## Work function, density of states near the Fermi level and surface energy of films that contain lithium

For 12 films that contain lithium, the table gives work function, density of states near the Fermi level and surface energy. The values come from PBE calculations run in GPAW.

```
crystal,crystal structure,film,work function (eV),DOS within 0.2 eV of the Fermi level (states/eV per atom),surface energy (J/m²)
LiAuSn(10-10),P6_3/mmc,12.3 Å,4.624,0.323,0.895
Li3Al2(0001),R-3m,14.1 Å,4.178,0.471,1.895
LiCuSn2(11-20),P-3m1,6.4 Å,4.163,0.432,0.656
Li2Ga4PtRh(10-10),R-3m,6.3 Å,4.089,0.459,1.014
LiAl3(100),I4/mmm,12.1 Å,4.074,0.358,0.895
LiCuPb(11-20),P6_3/mmc,7.0 Å,4.069,0.413,0.643
Li2Ag5(100),C2/m,9.7 Å,3.948,0.308,0.734
LiAg(10-10),R-3m,5.1 Å,3.543,0.368,0.684
Li9Al4(110),P-1,8.7 Å,3.533,0.436,0.911
Li5Bi(10-10),R32,9.1 Å,2.945,0.372,0.385
Li2Ag(11-20),R3m,7.4 Å,2.845,0.432,0.532
Li2Mg(100),Cmcm,4.9 Å,2.750,0.585,0.476
```

On the whole, work function follows surface energy: where the surface energy is higher, the work function tends to be larger. Li9Al4(110) and LiCuSn2(11-20) go against this: Li9Al4(110) has the higher surface energy of the two (0.911 J/m² against 0.656 J/m²), yet its work function is smaller, 3.533 eV against 4.163 eV.

At the top of the range in work function stands LiAuSn(10-10) with 4.624 eV. At the bottom stands Li2Mg(100) with 2.750 eV. Close in surface energy, at 0.895 J/m² and 0.911 J/m², the crystals LiAuSn(10-10) and Li9Al4(110) are far apart in work function, at 4.624 eV and 3.533 eV.